## Maximum shift of a host atom, outward shift of the neighbours and density of states near the Fermi level across a set of point defects in crystals that contain gallium

For 10 point defects in crystals that contain gallium, we collect here the maximum shift of a host atom, outward shift of the neighbours and density of states near the Fermi level as calculated with r2SCAN using VASP 6.6.1.

| crystal | crystal structure | defect | max. shift of a host atom (Å) | mean outward shift of neighbours (Å) | DOS within 0.4 eV of the Fermi level (states/eV per atom) |
|---|---|---|---|---|---|
| LiGa | Fd-3m | Ga vacancy, cell of 31 atoms | 0.60 | −0.3 | 0.15 |
| GaIn2SbAs2 | P3m1 | Sb vacancy, cell of 23 atoms | 0.50 | −0.3 | 0.14 |
| GaCuS2 | P4/mmm | S-on-Cu antisite, cell of 32 atoms | 0.32 | 0.0 | 0.31 |
| Ga3Pt5 | Cmmm | Pt vacancy (next to 6 Ga and 7 Pt), cell of 31 atoms | 0.18 | −0.1 | 0.30 |
| Mn2AlGaSn2 | P4mm | Ga vacancy, cell of 23 atoms | 0.14 | 0.0 | 0.47 |
| Be2AlGaIr4 | R-3m | Ir vacancy (next to 1 Al, 4 Be and 3 Ga), cell of 31 atoms | 0.14 | 0.0 | 0.31 |
| LiGa2Pd | Heusler | Li vacancy, cell of 31 atoms | 0.12 | −0.1 | 0.23 |
| LiGa2Ir | Heusler | Ga-on-Ir antisite, cell of 32 atoms | 0.08 | 0.1 | 0.32 |
| Hf4AlGaN2 | P-6m2 | Al vacancy, cell of 31 atoms | 0.06 | 0.0 | 0.38 |
| GaMo2C | P6_3/mmc | Ga vacancy, cell of 31 atoms | 0.04 | 0.0 | 0.54 |

At one end of the range sits the Ga vacancy in GaMo2C, with a density of states near the Fermi level of 0.54 states/eV per atom. At the other end is the Sb vacancy in GaIn2SbAs2, with 0.14 states/eV per atom. Broadly, crystals with a higher density of states near the Fermi level also tend to have a larger outward shift of the neighbours. The Ga vacancy in GaMo2C does not fit this tendency: its density of states near the Fermi level is higher than that of the Ga-on-Ir antisite in LiGa2Ir (0.54 states/eV per atom against 0.32 states/eV per atom), yet its outward shift of the neighbours is smaller (0.0 Å against 0.1 Å). The 3 crystals that contain lithium have a mean density of states near the Fermi level of 0.23 states/eV per atom, compared with 0.35 states/eV per atom for the rest.